Here we give calculated electronic permittivity and estimated Vickers hardness for 9 crystals of space group P3m1. All values come from PBEsol runs in VASP.

```
crystal  electronic relative permittivity  estimated Vickers hardness (GPa)
AlGa2P3                              9.84                               7.6
Al2InP3                              9.05                               6.1
GeSiC2                               7.58                              25.3
GaBN2                                5.46                              20.8
Al3As2P                              9.11                               6.3
AlInP2                               9.36                               5.6
SiSnC2                               8.37                              17.6
SiC                                  7.16                              28.1
GaAlN2                               5.13                              17.1
```

The highest electronic permittivity in the table belongs to AlGa2P3 (9.84), the lowest to GaAlN2 (5.13). As the electronic permittivity rises, the estimated Vickers hardness mostly drops, though not in every case. Despite an electronic permittivity of 7.58, higher than the 5.13 of GaAlN2, GeSiC2 has an estimated Vickers hardness of 25.3 GPa, which is higher than the 17.1 GPa of GaAlN2. The 4 crystals that contain phosphorus have a mean electronic permittivity of 9.34, the others 6.74.